We ran LDA (VWN) calculations in FLEUR MaX-R8.1 for 11 films with (111) faces. The table gives the resulting maximum atomic spin moment and density of states near the Fermi level for each of them. The structures used here come from an earlier relaxation with PBEsol.

| crystal | crystal structure | film | max. spin moment of an atom (μB) | DOS within 0.2 eV of the Fermi level (states/eV per atom) |
|---|---|---|---|---|
| FePd3(111) | Cu3Au type | 8.8 Å | 3.24 | 0.916 |
| Co(111) | fcc | 16.0 Å | 1.70 | 1.059 |
| FeCo3(111) | Cu3Au type | 8.0 Å | 2.67 | 1.113 |
| Ni2Ag3Pt3(111) | – | 9 Å, Pt at the surface | 0.51 | 1.248 |
| Fe7Co2(111) | – | 7 Å, Co at the surface | 2.38 | 1.265 |
| TiAg3(111) | Cu3Au type | 9.4 Å | 1.28 | 1.295 |
| Fe3Pt(111) | Cu3Au type | 8.5 Å | 2.71 | 1.296 |
| Fe7Ni2(111) | – | 7 Å, Ni at the surface | 2.55 | 1.313 |
| Fe3W(111) | Cu3Au type | 6.2 Å | 1.26 | 1.350 |
| Fe(111) | – | 7 Å, Fe at the surface | 2.58 | 1.361 |
| Fe7Ru2(111) | – | 7 Å, Ru at the surface | 2.36 | 1.496 |

For these crystals, the maximum atomic spin moment and the density of states near the Fermi level appear to be unrelated.